This file covers 7 crystals of space group Imma. Their net spin moments per atom are results of calculations with r2SCAN in VASP 6.6.1, not measured values. Before the present calculations, each structure was relaxed with PBE+U. The column of mean atomic mass is computed from composition, not from the calculations.

```
crystal     net moment per atom (μB)  mean atomic mass (u)
Mg3CoSi2O8                     0.214                 22.57
Na2FeCoF7                      0.182                 26.70
Co2OF3                         0.167                 31.81
VCoCu2F7                       0.091                 33.63
CsMnZnF6                       0.000                 40.80
RbNiAgF5                       0.125                 43.38
HfNiAgO4                       0.143                 58.44
```

Values of the net spin moment per atom lie between 0.000 μB, for CsMnZnF6, and 0.214 μB, for Mg3CoSi2O8. Across the table, the net spin moment per atom mostly falls as the mean atomic mass rises, though not in every case. The tendency does not hold for HfNiAgO4 and VCoCu2F7. Although the mean atomic mass of HfNiAgO4 is higher (58.44 u compared with 33.63 u), its net spin moment per atom, 0.143 μB, is larger than that of VCoCu2F7, 0.091 μB. Separating the 3 crystals that contain oxygen from the others gives mean values of the net spin moment per atom of 0.175 μB and 0.100 μB, respectively.